What you see in the table are the electron affinity, ionisation energy, minimum direct gap and mean nearest-neighbour distance of 6 single layers that contain sulfur, calculated with PBEsol using VASP 6.6.1.

| crystal | electron affinity (eV) | ionisation energy (eV) | minimum direct gap (eV) | mean nearest-neighbour distance (Å) |
|---|---|---|---|---|
| Zr2TiSe3S3 | 5.37 | 5.57 | 0.6 | 2.50 |
| CoPS4 | 4.93 | 5.69 | 1.0 | 2.09 |
| TaHgSeS2 | 4.45 | 6.07 | 1.7 | 2.33 |
| SrBiS2F | 4.38 | 5.16 | 0.8 | 2.54 |
| Sc2Sb2Te3S3 | 4.28 | 5.09 | 1.1 | 2.64 |
| GaIn2S3 | 4.22 | 6.34 | 2.1 | 2.39 |

As a rough pattern, crystals with a higher ionisation energy tend to have a smaller mean nearest-neighbour distance, though not every pair follows it. One pair that breaks the pattern is GaIn2S3 and CoPS4. The ionisation energy of GaIn2S3 is 6.34 eV and that of CoPS4 is 5.69 eV, yet the mean nearest-neighbour distance of GaIn2S3, 2.39 Å, is larger than the 2.09 Å of CoPS4. Of all the crystals here, Sc2Sb2Te3S3 has the largest mean nearest-neighbour distance, at 2.64 Å, and CoPS4 has the smallest, at 2.09 Å.